**Table of electronic permittivity, elastic constant C13, Poisson's ratio and birefringence, crystals that contain indium**

Below are 7 crystals that contain indium. For each, electronic permittivity, elastic constant C13, Poisson's ratio and birefringence were calculated with PBEsol, using the unnamed plane-wave code.

| crystal | structure | electronic relative permittivity | C13 (GPa) | Poisson's ratio | birefringence, extraordinary less ordinary index |
|---|---|---|---|---|---|
| KInS2 | I4/mcm | 5.1 | 8.10 | 0.256 | 0.32 |
| YInF6 | P4/mmm | 2.1 | 16.72 | 0.329 | -0.01 |
| KMg2InS4 | I-42m | 4.7 | 34.39 | 0.344 | -0.05 |
| LiMg2InS4 | I-42m | 4.6 | 42.21 | 0.340 | 0.03 |
| Al3InO6 | R-3 | 3.5 | 72.66 | 0.255 | -0.11 |
| ScIn3O6 | R3 | 4.9 | 116.75 | 0.328 | -0.07 |
| ScInO3 | R32 | 4.8 | 120.49 | 0.326 | -0.08 |

Sorted by birefringence, the crystals show a mostly falling elastic constant C13. A crystal with a higher birefringence usually has a lower elastic constant C13. Compare LiMg2InS4 and YInF6. For LiMg2InS4, the birefringence is 0.03, for YInF6 it is -0.01. So the birefringence of LiMg2InS4 is higher. But the elastic constant C13 of LiMg2InS4, 42.21 GPa, is higher than that of YInF6, 16.72 GPa. The crystals that contain oxygen number 3. Their elastic constant C13 is 103.30 GPa on average, against 25.36 GPa for the others. ScInO3 has the highest elastic constant C13 in the table, 120.49 GPa. The lowest elastic constant C13 belongs to KInS2, with 8.10 GPa.